We ran PET-OMat-S calculations in UPET on 10 point defects in crystals that contain silicon, and what you see in the table are the resulting defect formation energy and maximum shift of a host atom.

```
crystal  crystal structure                                             defect  defect formation energy (eV)  max. shift of a host atom (Å)
Si7Sn3                 R3m         Si vacancy (site 1 of 7), cell of 29 atoms                           1.8                            2.1
TiSiC2              P6_3mc                       Ti vacancy, cell of 31 atoms                           3.6                            1.7
LaNiSi              I4_1md                  La interstitial, cell of 31 atoms                           2.7                            0.5
Si6Ge5C               P3m1                   C interstitial, cell of 37 atoms                           3.7                            0.4
Si3Ge7                 R3m         Ge vacancy (site 3 of 7), cell of 29 atoms                           2.3                            0.3
Si5Ge3                Amm2         Si vacancy (site 2 of 4), cell of 31 atoms                           2.9                            0.3
FeCo2Si            Heusler                       Co vacancy, cell of 31 atoms                           0.9                            0.2
Si4SnC5                 Cm          C vacancy (site 3 of 5), cell of 29 atoms                           3.7                            0.1
Si2GeN4                 Pm                  Ge interstitial, cell of 43 atoms                           4.7                            0.1
Si3Ge5                  Cm  Ge-on-Si antisite (site 1 of 6), cell of 32 atoms                           0.1                            0.0
```

Knowing the defect formation energy of a crystal in this table doesn't really tell you much about its maximum shift of a host atom. The defect formation energy spans from 0.1 eV for the Ge-on-Si antisite in Si3Ge5 up to 4.7 eV for the Ge interstitial in Si2GeN4. Averaged over the 3 crystals that contain carbon, the defect formation energy is 3.7 eV, while the others come to 2.2 eV.

The defects are neutral, and their energies are for atoms exchanged with the pure elements.